Here we look at 12 crystals that contain yttrium. For each one, the table gives the density, shear modulus and bulk modulus, calculated with MACE-MPA-0+D3(BJ) using MACE.

```
crystal      structure  density (g/cm³)  shear modulus (GPa)  bulk modulus (GPa)
YSc2N3           P-3m1              5.0               152.12               188.9
LaYScAlO6           R3              5.6                89.32               168.3
YAlN2             P3m1              4.2                38.06               140.7
Y2O3              R-3c              5.1                59.73               137.8
Y2Bi2Te3Se3         Cm              6.6                18.75                35.8
Y2AlGa2InN6         P1              5.5                52.16               145.7
Y5Sc3In4N12      I-4m2              6.4               118.36               176.6
YSc2Al2N5          R3m              4.7               133.79               210.7
LuYO3              R3c              7.4                70.85               150.3
Y4As2Se3         P-6m2              5.1                14.89                51.1
YAl2CNO           R-3m              4.2               108.84               161.9
YGaO3              R32              5.6                62.44               166.2
```

We can split the table into two groups. The 5 crystals that contain aluminium have an average density of 4.8 g/cm³, and the other crystals average 5.9 g/cm³. Sorting the crystals by shear modulus does not bring any order into the density. In this table, the two properties are not clearly related.